The table lists defect formation energy, outward shift of the neighbours and maximum shift of a host atom for 8 point defects in crystals that contain tellurium. All values were calculated with PET-MAD-S 1.6 in UPET 0.3.1.

| crystal | crystal structure | defect | defect formation energy (eV) | mean outward shift of neighbours (Å) | max. shift of a host atom (Å) |
|---|---|---|---|---|---|
| Ga2TeSe | – | Te vacancy (site 3 of 3), sheet, cell of 35 atoms | 2.5 | -0.169 | 0.63 |
| Ge2SnTe2Se | P3m1 | Te vacancy (6-fold site), cell of 23 atoms | 1.6 | -0.089 | 0.56 |
| Sb2TeSe2 | – | Se vacancy (6-fold site), sheet, cell of 34 atoms | 1.4 | 0.015 | 0.26 |
| GaInTe2 | R-3m | Te-on-In antisite, cell of 28 atoms | 1.0 | 0.087 | 0.10 |
| GaIn2Te3 | P-3m1 | In vacancy, cell of 23 atoms | 0.4 | 0.043 | 0.18 |
| Be2Cd2TeS3 | P3m1 | Cd-on-Be antisite (site 1 of 2), cell of 32 atoms | 0.2 | 0.247 | 0.31 |
| RhTe | NiAs type | Rh vacancy, cell of 31 atoms | -0.3 | -0.008 | 0.16 |
| ZrTe | WC type | Zr vacancy, cell of 35 atoms | -1.1 | -0.031 | 0.08 |

- There is a tendency here. Crystals with a higher defect formation energy mostly show a larger maximum shift of a host atom too.
- Take the Te-on-In antisite in GaInTe2 and the Cd-on-Be antisite in Be2Cd2TeS3. The Te-on-In antisite in GaInTe2 has the higher defect formation energy, 1.0 eV against 0.2 eV. But its maximum shift of a host atom is smaller, 0.10 Å against 0.31 Å.
- At the top of the range is the Te vacancy in Ga2TeSe, with the highest defect formation energy: 2.5 eV. At the bottom is the Zr vacancy in ZrTe, with -1.1 eV.
- The 3 crystals that contain selenium have a mean defect formation energy of 1.8 eV. The others average 0.0 eV.

The defects are neutral. Their energies are for atoms exchanged with the pure elements.